## Density of states near the Fermi level and Fermi velocity of crystals with the Heusler structure

Each row of the table is one of 8 crystals with the Heusler structure, and the columns give the density of states near the Fermi level and Fermi velocity. These numbers were not measured but calculated, with r2SCAN in GPAW. The atomic positions and cell shapes come from an earlier relaxation with PBEsol.

<table>
<tr><th>crystal</th><th>DOS within 0.2 eV of the Fermi level (states/eV per atom)</th><th>mean Fermi velocity (×10⁵ m/s)</th></tr>
<tr><td>NbMn2Al</td><td>0.76</td><td>2.608</td></tr>
<tr><td>BeCo2Si</td><td>0.35</td><td>3.283</td></tr>
<tr><td>ScGaPd2</td><td>0.46</td><td>6.663</td></tr>
<tr><td>NbWMo2</td><td>0.47</td><td>7.301</td></tr>
<tr><td>Al2CuRh</td><td>0.33</td><td>8.881</td></tr>
<tr><td>HfInPd2</td><td>0.54</td><td>4.851</td></tr>
<tr><td>TaMn2Al</td><td>0.68</td><td>2.496</td></tr>
<tr><td>LiIn2Rh</td><td>0.34</td><td>9.671</td></tr>
</table>

Of all the crystals in the table, NbMn2Al has the highest density of states near the Fermi level, at 0.76 states/eV per atom, and Al2CuRh has the lowest density of states near the Fermi level, at 0.33 states/eV per atom. Comparing any two crystals in the table, the one with the higher density of states near the Fermi level will usually have the lower Fermi velocity. This is a general pattern rather than a rule without exceptions. One exception is given by NbWMo2 and BeCo2Si, with values of density of states near the Fermi level of 0.47 states/eV per atom and 0.35 states/eV per atom and values of Fermi velocity of 7.301 ×10⁵ m/s and 3.283 ×10⁵ m/s. Here the crystal with the higher density of states near the Fermi level, NbWMo2, has the higher Fermi velocity. If we pick out the 3 crystals that contain aluminium, their mean density of states near the Fermi level comes to 0.59 states/eV per atom. The others have a mean density of states near the Fermi level of 0.43 states/eV per atom.